The table lists ionisation energy, minimum direct gap and electron affinity for 12 films with (100) faces. I calculated every value with PBEsol, running VASP.

```
crystal            crystal structure                    film  ionisation energy (eV)  minimum direct gap (eV)  electron affinity (eV)
AlInO3(100)                     C2/m                   6.3 Å                    6.79                    2.687                     4.2
Cs2IF(100)                    P4/mbm                  17.4 Å                    3.31                    2.635                     0.7
TiO2(100)                   P4_2/mnm                   9.2 Å                    7.69                    2.423                     5.3
SiGe(100)                      I-4m2         3.9 Å, H-capped                    4.94                    1.919                     3.0
MgZn2O3(100)                      C2                   4.8 Å                    5.49                    1.875                     3.6
Mg5Zn10Te9S6(100)                  –  11 Å, S at the surface                    5.40                    1.339                     4.1
CdHgS2(100)                   Pca2_1                   7.2 Å                    5.78                    1.222                     4.6
BaSeS3(100)                   P2_1/m                  16.3 Å                    4.78                    1.086                     3.7
CsAg3S2(100)                    C2/m                   7.3 Å                    4.10                    0.973                     3.2
MgHg4S5(100)                   I-4m2                   8.3 Å                    5.68                    0.945                     4.7
Sc2InN3(100)                    C2/m                  20.4 Å                    4.14                    0.875                     3.4
Te8S(100)                         C2                   7.4 Å                    4.83                    0.829                     4.1
```

TiO2(100) has the largest electron affinity in the table, at 5.3 eV, and Cs2IF(100) the smallest, at 0.7 eV. On the whole, the electron affinity rises with the ionisation energy in this table. MgZn2O3(100) doesn't follow this. Its ionisation energy is higher than that of Te8S(100) (5.49 eV against 4.83 eV), yet its electron affinity, 3.6 eV, is smaller than the 4.1 eV of Te8S(100).